# Values of electron affinity, band gap and mean nearest-neighbour distance for a set of films that contain aluminium

Below are the electron affinity, band gap and mean nearest-neighbour distance of 9 films that contain aluminium, all calculated with PBEsol in the unnamed code.

| crystal | crystal structure | film | electron affinity (eV) | band gap (eV) | mean nearest-neighbour distance (Å) |
|---|---|---|---|---|---|
| Al2Ga2SiO8(001) | C2/m | 7.5 Å | 5.1 | 1.58 | 1.7947 |
| Al2InAsP2(11-20) | P3m1 | 10.0 Å | 4.5 | 0.93 | 2.3891 |
| Sc5Al5In10Sb4N16(010) | – | 8 Å, Sb at the surface | 4.4 | 0.92 | 2.0581 |
| Al3GaO6(11-20) | R-3 | 9.8 Å | 4.2 | 3.46 | 1.8152 |
| Al3InN4(11-20) | P3m1 | 8.0 Å | 4.0 | 1.42 | 1.8786 |
| GaAlN2(100) | P-4m2 | 7.9 Å | 3.8 | 1.81 | 1.8705 |
| Al2O3(11-20) | R3m | 4.5 Å | 3.5 | 2.90 | 1.7709 |
| Sc2AlInN4(11-20) | R-3m | 7.9 Å | 3.2 | 0.75 | 2.0778 |
| ScZnAlO4(11-20) | R3m | 8.0 Å | 2.8 | 3.07 | 1.8889 |

Broadly speaking, a crystal with a larger band gap has a smaller mean nearest-neighbour distance, but the pattern is not strict. ScZnAlO4(11-20) and Al2Ga2SiO8(001) go the other way. The band gap is 3.07 eV for ScZnAlO4(11-20) and 1.58 eV for Al2Ga2SiO8(001), so larger for ScZnAlO4(11-20), but the mean nearest-neighbour distance of ScZnAlO4(11-20) is larger, 1.8889 Å against 1.7947 Å. The same goes for Al3GaO6(11-20) compared with Al2O3(11-20). Its band gap is larger, 3.46 eV versus 2.90 eV, but its mean nearest-neighbour distance, at 1.8152 Å, is larger than the 1.7709 Å of Al2O3(11-20).